# A table of distance to the site's neighbours and change in volume per atom for point defects in crystals that contain tin

For 11 point defects in crystals that contain tin, we calculate the distance to the site's neighbours and change in volume per atom with GFN1-xTB, running the calculations in tblite 0.8.0, and collect the results in the table below.

| crystal | crystal structure | defect | mean distance to neighbours (Å) | change in volume (%) |
|---|---|---|---|---|
| Si4Ge3Sn | Pm | 16.7% Bi | 2.6834 | 3.0 |
| SiGe5Sn2 | R3m | 12.5% Bi | 2.6801 | 0.7 |
| Si3Ge3Sn4 | Imm2 | 25% Al | 2.5259 | −3.3 |
| Sn | diamond | As-doped, cell of 32 atoms | 2.6800 | −1.0 |
| SiGe4Sn3 | Cm | Bi-doped, cell of 32 atoms | 2.7327 | 0.6 |
| Si14GeSn | P-42m | As-doped, cell of 32 atoms | 2.4611 | −0.4 |
| Si7Sn3 | R3m | 4.76% As | 2.5563 | −0.4 |
| Si3GeSn2 | P3m1 | 25% P | 2.3890 | −5.5 |
| GeSn | wurtzite | P-doped, cell of 48 atoms | 2.6045 | −0.1 |
| Si7GeSn2 | Cm | 14.3% B | 2.1893 | −9.1 |
| Si2Ge3Sn | I-4m2 | 3.7% C | 2.0745 | −2.5 |

The largest distance to the site's neighbours belongs to Bi-doped SiGe4Sn3 (2.7327 Å) and the smallest to Si2Ge3Sn with 3.7% C (2.0745 Å). Crystals with a larger change in volume per atom mostly have a larger distance to the site's neighbours as well. Compare Si2Ge3Sn with 3.7% C with Si3GeSn2 with 25% P. The change in volume per atom is larger for Si2Ge3Sn with 3.7% C, −2.5 % against −5.5 %, and still the distance to the site's neighbours of Si2Ge3Sn with 3.7% C is smaller: 2.0745 Å against 2.3890 Å.